The table lists the band gaps of 9 crystals that contain tin, as calculated with GLLB-SC in GPAW 26.7.0. All structures had previously been relaxed using r2SCAN. No calculation is involved in the mean atomic mass, which is fixed by the formula.

| crystal | structure | band gap (eV) | mean atomic mass (u) |
|---|---|---|---|
| HfSi2SnO8 | Imm2 | 5.606 | 40.11 |
| Si3Sn3N8 | P-6 | 2.994 | 39.46 |
| SiSn2N4 | P2_1/m | 2.562 | 45.93 |
| SnCN2 | R-3m | 1.406 | 39.68 |
| BaAg2SnS4 | I222 | 1.395 | 75.00 |
| Si5Sn | Imm2 | 0.662 | 43.19 |
| SiSn | I2_12_12_1 | 0.541 | 73.40 |
| GeSnTe2 | R-3m | 0.493 | 111.63 |
| Si4Sn | C2/m | 0.448 | 46.21 |

At the top of the range in band gap stands HfSi2SnO8 with 5.606 eV. At the bottom stands Si4Sn with 0.448 eV. Crystals with a larger band gap mostly have a lower mean atomic mass. Not all crystals follow this pattern. For BaAg2SnS4, the band gap is 1.395 eV and thus larger than the 0.448 eV of Si4Sn, while the mean atomic mass of BaAg2SnS4 (75.00 u) is higher than that of Si4Sn (46.21 u). Although the band gap is almost equal for SnCN2 (1.406 eV) and BaAg2SnS4 (1.395 eV), the mean atomic mass differs clearly, at 39.68 u against 75.00 u.